Computed density and shear modulus across crystals that contain zirconium

So far, 11 crystals that contain zirconium have been calculated with MACE-MPA-0 in MACE 0.3.16, and their density and shear modulus are listed in the table. Only the mean atomic mass does not come from the calculations, since it follows directly from the formula.

```
crystal     structure  density (g/cm³)  shear modulus (GPa)  mean atomic mass (u)
SrZr2PbO6          Cm              6.3                   50                 57.33
ZrHfTiN3        P-3m1              8.9                  136                 59.93
Zr2NbCN2           Cm              6.8                   90                 52.56
CaMg4Zr         P-6m2              2.5                   19                 38.09
Sr2ZrHfO6        P4mm              6.2                   61                 54.09
ZrHf2NbO8        Cmmm              7.2                   84                 55.76
ZrSnH4           R-3m              6.1                   45                 35.66
Mg2ZrHfO6          R3              5.8                   71                 41.43
Zr4Ti3VSi8         Pm              5.0                   94                 49.01
ZrMnO3            R3c              4.9                   58                 38.83
Zr3RuW2Si3       Amm2              9.3                   96                 91.85
```

At 136 GPa, the shear modulus of ZrHfTiN3 is the highest in the set, while CaMg4Zr comes lowest with 19 GPa. As a rule, a higher mean atomic mass goes along with a higher shear modulus in this table. For SrZr2PbO6 and Zr4Ti3VSi8, things go the other way: SrZr2PbO6 leads in mean atomic mass with 57.33 u against 49.01 u, but its shear modulus is lower, at 50 GPa compared with 94 GPa.